## Crystals that contain tungsten: transverse speed of sound, elastic constant C11 and density

Calculated values of the transverse speed of sound, elastic constant C11 and density are reported here for 8 crystals that contain tungsten. All calculations used MACE-MPA-0 as implemented in MACE 0.3.16.

```
crystal    structure  transverse speed of sound (km/s)  C11 (GPa)  density (g/cm³)
MnW3           Pm-3n                             2.158     277.13            16.97
PtW3      Cu3Au type                             2.167     405.97            19.71
HfWSnC           R3m                             2.224     253.94            12.81
NbCr2WN2      P4/nmm                             3.114     446.58            10.30
TaCo6W         Fm-3m                             3.200     366.01            12.51
Al5CuWMo      P4/mmm                             3.326     219.46             6.95
Li2TiWO6          R3                             3.380     195.32             5.38
WTeO6         P4/mmm                             4.319     474.51             5.95
```

The density ranges from 5.38 g/cm³ for Li2TiWO6 to 19.71 g/cm³ for PtW3. In general, the transverse speed of sound is lower where the density is higher, although the trend is not strict. The tendency does not hold for PtW3 compared with MnW3. Although the density of PtW3 is higher, 19.71 g/cm³ as opposed to 16.97 g/cm³, its transverse speed of sound of 2.167 km/s is higher than the 2.158 km/s of MnW3.